## Table of outward shift of the neighbours and maximum shift of a host atom for point defects in crystals that contain silicon

Below you'll find 6 point defects in crystals that contain silicon with their outward shift of the neighbours and maximum shift of a host atom. These are calculated values. The method was PET-OMat-S, run in UPET.

\begin{tabular}{lrrrr}
\hline
crystal & crystal structure & defect & mean outward shift of neighbours (Å) & max. shift of a host atom (Å) \\
\hline
TaSiC2 & P6\_3mc & Si-on-Ta antisite, cell of 32 atoms & -0.2 & 0.2 \\
SiGeSn2O8 & I-4 & Sn vacancy (8-fold site), cell of 23 atoms & 0.1 & 0.4 \\
NbWSi3Ge & Pm & W vacancy (next to 4 Ge and 6 Si), cell of 23 atoms & 0.0 & 0.1 \\
SiC & R3m & Si-on-C antisite (site 5 of 5), cell of 40 atoms & 0.2 & 0.3 \\
Si3Ge & P3m1 & Ge vacancy (next to 1 Ge and 3 Si), cell of 35 atoms & -0.4 & 0.4 \\
Mg2SiO4 & spinel & O vacancy, cell of 27 atoms & -0.1 & 0.1 \\
\hline
\end{tabular}

In this set, the outward shift of the neighbours doesn't follow the maximum shift of a host atom in any clear direction.